Density and density of states near the Fermi level of crystals that contain nitrogen

The table lists the density and density of states near the Fermi level of 13 crystals that contain nitrogen, calculated with PBEsol in GPAW 26.7.0. The mean atomic mass followed from the formula and was not part of the calculated results.

```
crystal            density (g/cm³)  DOS within 0.2 eV of the Fermi level (states/eV per atom)  mean atomic mass (u)
Ta3MoN4 (P-6m2)              13.78                                                        0.4                    87
VWN2 (Amm2)                  11.75                                                        0.5                    66
NbMo2CN2 (P-6m2)              8.83                                                        0.3                    54
Nb2N (P-31m)                  8.43                                                        0.4                    67
InN (WC type)                 8.25                                                        0.2                    64
GaN (WC type)                 6.88                                                        0.3                    42
Ti3NbN4 (Pm-3m)               6.29                                                        0.4                    37
V4C3N (Pm-3m)                 6.03                                                        0.6                    32
TiV2N (P4/nmm)                5.93                                                        0.8                    41
InFePN (Pmm2)                 5.90                                                        0.5                    54
Ti4C3N (Pm-3m)                5.13                                                        0.2                    30
ScNbBr2N2 (P-6m2)             5.07                                                        0.7                    54
AlB3As2N2 (P3m1)              4.44                                                        0.0                    30
```

The calculated density was highest for Ta3MoN4 (13.78 g/cm³) and lowest for AlB3As2N2 (4.44 g/cm³). As a tendency, the mean atomic mass was higher for crystals with a higher density. Ti3NbN4 was an exception when compared with ScNbBr2N2. Its density was higher, 6.29 g/cm³ against 5.07 g/cm³, and yet its mean atomic mass was lower, 37 u against 54 u. ScNbBr2N2 had heavier atoms than Ti3NbN4, yet it was less dense. The reason was the volume per atom, which was 17.77 Å³ for ScNbBr2N2 and 9.65 Å³ for Ti3NbN4. The comparison of NbMo2CN2 with InN gave another exception. NbMo2CN2 had the higher density, at 8.83 g/cm³ against 8.25 g/cm³, and yet its mean atomic mass was lower, at 54 u against 64 u. For InN the atoms were heavier on average than for NbMo2CN2, but they took up more room (12.96 Å³ against 10.18 Å³), and this made InN the less dense one. Ti4C3N and ScNbBr2N2 had nearly the same density (5.13 g/cm³ and 5.07 g/cm³), but their mean atomic mass differed clearly (30 u against 54 u).